**Point defects in crystals that contain sulfur compared by change in volume per atom and maximum atomic spin moment**

Below are calculated values of change in volume per atom and maximum atomic spin moment for 12 point defects in crystals that contain sulfur. The calculations used PBE+D3(BJ) in VASP.

| crystal | crystal structure | defect | change in volume (%) | max. spin moment of an atom (μB) |
|---|---|---|---|---|
| ScVSe2S2 | P3m1 | Br-doped, cell of 24 atoms | 1.7 | 0.74 |
| VWS4 | P-6m2 | 25% As | 1.7 | 0.36 |
| Sn2SeS3 | P3m1 | 5.56% Bi | 1.0 | 0.17 |
| VMo3Te2S6 | P3m1 | Br-doped, cell of 36 atoms | 0.7 | 0.64 |
| VMoS4 | P-6m2 | W-doped, cell of 24 atoms | 0.1 | 0.69 |
| MoS2 | P6_3/mmc | Bi-doped, +1% biaxial strain in the (0001) plane, cell of 24 atoms | -0.1 | 0.20 |
| Al4SeS3 | P3m1 | P-doped, cell of 32 atoms | -0.4 | 0.19 |
| ZrSnS4 | P3m1 | P-doped, cell of 24 atoms | -0.5 | 0.20 |
| La4Te3S3 | R3m | Sb-doped, cell of 30 atoms | -0.9 | 0.25 |
| ZrTiS4 | P-3m1 | V-doped, cell of 24 atoms | -1.4 | 0.99 |
| TiPb2S6 | P-3m1 | 4.17% N | -2.3 | 0.39 |
| Sb2S3 | Pnma | Ti-doped, cell of 40 atoms | -2.8 | 0.72 |

No clear link between maximum atomic spin moment and change in volume per atom appears here. The maximum atomic spin moment is largest for V-doped ZrTiS4, with 0.99 μB. It is smallest for Sn2SeS3 with 5.56% Bi, with 0.17 μB.